Crystals of space group Pmm2 that contain platinum: mean nearest-neighbour distance, density and formation energy

This table brings together 12 crystals of space group Pmm2 that contain platinum and their mean nearest-neighbour distance, density and formation energy. The numbers come from LDA calculations run in VASP.

| crystal | mean nearest-neighbour distance (Å) | density (g/cm³) | formation energy (eV/atom) |
|---|---|---|---|
| Fe3Co4Ni4Pt | 2.44 | 10.79 | -0.0395 |
| Zr2Pt2Si3Ge | 2.56 | 9.37 | -0.7173 |
| ZrPtSiGe | 2.56 | 9.77 | -0.6945 |
| Nb3AlPtMo3 | 2.57 | 10.43 | -0.2578 |
| PtRu3 | 2.63 | 15.32 | 0.0462 |
| Li3ZnPt3Sn | 2.64 | 11.41 | -0.4928 |
| AgPtMo2 | 2.70 | 13.70 | 0.0608 |
| PtRhMo2 | 2.70 | 14.17 | -0.3214 |
| Mg3ZnPt3Sn | 2.72 | 10.81 | -0.4455 |
| ZnHg3Pt3Sn | 2.73 | 16.13 | -0.0713 |
| Mg3Ag4Pt4Pb | 2.73 | 11.66 | -0.2376 |
| MgAg4Pt4Pb3 | 2.79 | 13.80 | -0.0669 |

- The density and the mean nearest-neighbour distance mostly go up together in this table: a higher density usually comes with a larger mean nearest-neighbour distance.
- Not all crystals follow this pattern. The density is higher for PtRu3 (15.32 g/cm³) than for Mg3ZnPt3Sn (10.81 g/cm³), whereas the mean nearest-neighbour distance of PtRu3 (2.63 Å) is smaller than that of Mg3ZnPt3Sn (2.72 Å).
- Of all the crystals in the table, ZnHg3Pt3Sn has the highest density at 16.13 g/cm³, while Zr2Pt2Si3Ge has the lowest density at 9.37 g/cm³.